The table lists the formation energy and density of 13 crystals that contain cobalt, calculated with PBE in VASP 6.6.1.

| crystal | formation energy (eV/atom) | density (g/cm³) |
|---|---|---|
| MgCoO2 (Cm) | -1.648 | 3.98 |
| Zr2CoP (P2_1/m) | -0.964 | 6.77 |
| CoRuO3 (R3c) | -0.850 | 6.75 |
| Nb2AlCoS2 (Pm) | -0.644 | 6.07 |
| CoNiRu2Si8 (P4mm) | -0.348 | 5.35 |
| Zr3AlCo8 (R3m) | -0.333 | 8.01 |
| Co2Ni3Pd3Ge8 (Pm) | -0.312 | 8.44 |
| Zr7Co6 (R-3m) | -0.257 | 7.77 |
| Al3In3Co2Au2 (Pm) | -0.197 | 8.62 |
| CoNiRuGe6 (C2/c) | -0.133 | 7.47 |
| CoTc3 (Cu3Au type) | 0.023 | 10.94 |
| MnCoPd (I4mm) | 0.054 | 9.00 |
| Co2W2CS (Pmn2_1) | 0.148 | 12.67 |

Formation energy and density mostly rise together: a higher formation energy usually means a higher density. This does not hold for CoNiRu2Si8 and Zr2CoP. The formation energy of CoNiRu2Si8, -0.348 eV/atom, exceeds the -0.964 eV/atom of Zr2CoP, but the density of CoNiRu2Si8 is lower: 5.35 g/cm³ against 6.77 g/cm³. Co2W2CS has the highest formation energy in the table, 0.148 eV/atom, and MgCoO2 the lowest, -1.648 eV/atom.